# The effective electron mass, density and mean nearest-neighbour distance of crystals of space group C2 compared

The effective electron mass, density and mean nearest-neighbour distance of 10 crystals of space group C2 were calculated with PBE+D3(BJ) in CP2K, and the results are collected in the following table.

| crystal | electron mass (mₑ) | density (g/cm³) | mean nearest-neighbour distance (Å) |
|---|---|---|---|
| AlB5P3N3 | 0.53 | 2.06 | 1.61 |
| SiGeO4 | 0.65 | 2.98 | 1.69 |
| AlB5As3N3 | 0.53 | 3.04 | 1.64 |
| SnSiO4 | 0.64 | 3.38 | 1.77 |
| AlPTe2S2 | 0.57 | 3.62 | 2.26 |
| AlB5Sb3N3 | 0.55 | 3.65 | 1.70 |
| GaB5Sb3N3 | 0.51 | 4.00 | 1.70 |
| SiGeSn2O8 | 0.46 | 4.17 | 1.75 |
| InB5Sb3N3 | 0.46 | 4.24 | 1.73 |
| BiSbBr6 | 0.59 | 4.81 | 2.86 |

As a rule, though not without exceptions, a larger mean nearest-neighbour distance goes together with a higher density in this table. A case that runs against it is SnSiO4, whose mean nearest-neighbour distance of 1.77 Å exceeds the 1.70 Å of GaB5Sb3N3, while its density of 3.38 g/cm³ is lower than the value for GaB5Sb3N3, 4.00 g/cm³.